## Crystals that contain vanadium: density, formation energy and mean nearest-neighbour distance

For 10 crystals that contain vanadium we computed the density, formation energy and mean nearest-neighbour distance at the PBE+D3(BJ) level in the unnamed plane-wave code. The results are given in the following table. The mean atomic mass needs no calculation of this kind, since the formula fixes it.

```
crystal    structure  density (g/cm³)  formation energy (eV/atom)  mean atomic mass (u)  mean nearest-neighbour distance (Å)
VWMo2TeO7         Cm              7.0                      -1.679                 55.52                                2.058
VMo3SeS7          Cm              5.1                      -0.964                 53.52                                2.383
VPtSe4         P-3m1              7.8                      -0.477                 93.65                                2.512
VWS4            C2/m              5.9                      -0.971                 60.50                                2.355
VWMo2SeO7         Cm              6.8                      -1.741                 51.47                                2.043
VW3Se8          P3m1              8.6                      -0.589                102.85                                2.519
VMo3Se2S6         Pm              5.4                      -0.923                 57.42                                2.393
VInSe2S2        P3m1              5.2                      -0.416                 64.64                                2.528
VSn2S6         P-3m1              4.3                      -0.611                 53.41                                2.509
VWMo2SO7          Cm              6.5                      -1.785                 47.56                                2.031
```

There is a tendency for a larger mean nearest-neighbour distance to come with a higher formation energy, with some exceptions. One exception is VW3Se8 compared with VPtSe4: VW3Se8 has the larger mean nearest-neighbour distance of the two (2.519 Å against 2.512 Å), yet its formation energy is lower (-0.589 eV/atom against -0.477 eV/atom). If we take only the 3 crystals that contain oxygen, the mean formation energy is -1.735 eV/atom. For the rest it is -0.707 eV/atom. The highest formation energy in the table belongs to VInSe2S2 (-0.416 eV/atom), and the lowest to VWMo2SO7 (-1.785 eV/atom).